Table of band gaps for crystals that contain selenium

For 10 crystals that contain selenium, we report the band gaps as obtained from calculations with PBE, run in VASP 6.6.1. The calculations start from crystal structures that had previously been relaxed with PBEsol. The mean atomic mass listed here follows from the formula and is therefore independent of the calculations.

| crystal | structure | band gap (eV) | mean atomic mass (u) |
|---|---|---|---|
| Al6SeC3S2 | P31m | 1.652 | 28 |
| Zn3Cd3SeS5 | Cm | 1.374 | 64 |
| LiAgP2Se6 | C2 | 0.622 | 65 |
| Zn4TeSe2S | Pm | 0.836 | 72 |
| VMoSe4 | Pc | 0.000 | 77 |
| Ge6TeSe5 | Cm | 0.292 | 80 |
| Zn2SnSe3 | Immm | 0.000 | 81 |
| TaInSe2S2 | P2_1/c | 0.000 | 86 |
| ZrSnSe3 | R3m | 0.000 | 89 |
| ZrHf3Se8 | Amm2 | 0.174 | 105 |

Splitting the table into the 4 crystals that contain sulfur and all others gives mean band gaps of 0.966 eV and 0.181 eV, respectively. In general, the mean atomic mass runs against the band gap: where the band gap is larger, the mean atomic mass is usually lower. One departure from this trend is ZrHf3Se8: its band gap of 0.174 eV is larger than that of VMoSe4 (0.000 eV), yet its mean atomic mass, 105 u, is higher than the 77 u of VMoSe4.

The band gaps in this data set were calculated with PBE, which usually gives values smaller than those measured.